Results for crystals that contain rubidium: volume per atom and band gap

For 6 crystals that contain rubidium, the volume per atom and band gap were calculated with HSE06, using VASP, and are collected in the table. Values of mean atomic mass are taken from the formula and were not calculated.

```
crystal     structure  mean atomic mass (u)  volume per atom (Å³)  band gap (eV)
RbBr              R3m                  82.7                  59.1            5.2
RbBr      zinc blende                  82.7                  57.9            5.2
Rb2Te    antifluorite                  99.5                  52.1            2.7
RbCl      zinc blende                  60.5                  50.1            5.7
RbBr        rock salt                  82.7                  42.7            5.4
RbCl        rock salt                  60.5                  36.9            6.2
```

In general, the band gap is smaller where the mean atomic mass is higher.